We report the longitudinal speed of sound and elastic constant C33 of 18 crystals of four elements, calculated at the GFN1-xTB level with tblite 0.8.0.

| crystal | longitudinal speed of sound (km/s) | C33 (GPa) |
|---|---|---|
| Al2InAs2P (I-4m2) | 4.594 | 80.48 |
| Al4Ga3As3P4 (R3m) | 5.601 | 126.72 |
| Al4GaAs4P (R3m) | 5.251 | 120.07 |
| AlGa4As4N (I-4m2) | 4.601 | 87.71 |
| Al3Ga3SbAs5 (P3m1) | 4.465 | 109.10 |
| Al4In3As3P4 (R3m) | 4.777 | 103.89 |
| Al3Ga2As3P2 (R3m) | 5.345 | 124.30 |
| Al3Ga4As6P (I-4m2) | 4.819 | 85.80 |
| AlB5As2P4 (P3m1) | 8.280 | 316.85 |
| Al2Ga4As5N (P3m1) | 4.574 | 125.82 |
| B5SbAs2P2 (R3m) | 7.974 | 343.16 |
| Al5B2As5P2 (R3m) | 5.635 | 172.46 |
| MgGa4CdO8 (R3m) | 5.011 | 145.25 |
| Co6PdPtSi8 (R3) | 5.580 | 201.63 |
| Al3In2As3P2 (R3m) | 4.441 | 115.28 |
| AlGa4SbAs4 (I-4m2) | 4.334 | 80.46 |
| Al3Ga2AsP4 (R3m) | 6.046 | 130.63 |
| GaInAsP (P-4m2) | 4.541 | 90.89 |

Across the set, elastic constant C33 spans 80.46 GPa (AlGa4SbAs4) to 343.16 GPa (B5SbAs2P2). Where the longitudinal speed of sound is higher, the elastic constant C33 is usually higher too. This does not hold for Al3Ga4As6P and Al3In2As3P2: Al3Ga4As6P has the higher longitudinal speed of sound (4.819 km/s against 4.441 km/s), but its elastic constant C33 is lower (85.80 GPa against 115.28 GPa).